Surface energy, mean nearest-neighbour distance and work function across a set of films with (100) faces

Listed below are surface energy, mean nearest-neighbour distance and work function of 12 films with (100) faces. Every value was calculated with PBE using the unnamed code.

```
crystal,crystal structure,film,surface energy (J/m²),mean nearest-neighbour distance (Å),work function (eV)
TaNi3(100),Pmmn,6.4 Å,2.20,2.5080,4.77
Au9HgSn2(100),C2,4.4 Å,0.61,2.7344,4.66
NiPdSiGe(100),Pmn2_1,5.0 Å,1.18,2.3426,4.47
Cu3SbSe4(100),I-42m,5.7 Å,0.45,2.3772,5.02
CuAuSn8(100),C222,13.3 Å,0.51,2.7435,4.18
Ag3Sn(100),Pmmn,9.8 Å,0.56,2.9655,4.37
Al4CuRu(100),P4/nmm,8.3 Å,1.25,2.4591,4.14
MnFeGe4(100),I422,11.9 Å,1.34,2.4458,4.47
Ta2AsP(100),Imm2,10.1 Å,2.36,2.5083,4.69
W2MoSi6(100),Fmmm,4.6 Å,2.20,2.5488,4.55
TaMo(100),Cmmm,8.1 Å,3.16,2.6733,3.86
ZnSnN2(100),Pca2_1,14.8 Å,1.12,2.0216,5.00
```

Looking at the surface energy alone, the range runs from 0.45 J/m² for Cu3SbSe4(100) to 3.16 J/m² for TaMo(100). No clear link between the work function and the surface energy can be seen here. For Au9HgSn2(100) and Ta2AsP(100), similar values of work function, 4.66 eV and 4.69 eV, come with distinct values of surface energy, 0.61 J/m² and 2.36 J/m². A mean surface energy of 2.57 J/m² belongs to the 3 crystals that contain tantalum. For the remaining crystals it is 1.02 J/m².